### Results for crystals that contain oxygen: density and volume per atom

We start with 8 crystals that contain oxygen. Their density and volume per atom were calculated with PBE in the unnamed code, and the table shows the results. Do not mistake the mean atomic mass for a computed property, because it comes straight from the formula of each crystal. The densities here are likely slightly too low, because PBE usually gives volumes slightly larger than measured.

| crystal | density (g/cm³) | mean atomic mass (u) | volume per atom (Å³) |
|---|---|---|---|
| Be2H3O (P-3m1) | 1.00 | 6.17 | 10.2 |
| Ga2O3 (Pm-3m) | 5.58 | 37.49 | 11.2 |
| CuO (wurtzite) | 5.71 | 39.77 | 11.6 |
| SnO2 (P4/mmm) | 6.91 | 50.24 | 12.1 |
| Cd4O3 (P-43m) | 6.92 | 71.09 | 17.1 |
| BiO3 (P4_132) | 5.71 | 64.24 | 18.7 |
| Gd2O (I4_1/amd) | 8.65 | 110.17 | 21.1 |
| Al3Bi2O (Amm2) | 5.97 | 85.82 | 23.9 |

Al3Bi2O stands out with the largest volume per atom in the table (23.9 Å³), while the smallest volume per atom belongs to Be2H3O (10.2 Å³). If you sort the table by volume per atom, you will find that a larger volume per atom generally means a higher mean atomic mass. Look at BiO3 and Cd4O3 to see that the rule is not strict: BiO3 has a larger volume per atom (18.7 Å³ against 17.1 Å³), but a lower mean atomic mass (64.24 u against 71.09 u).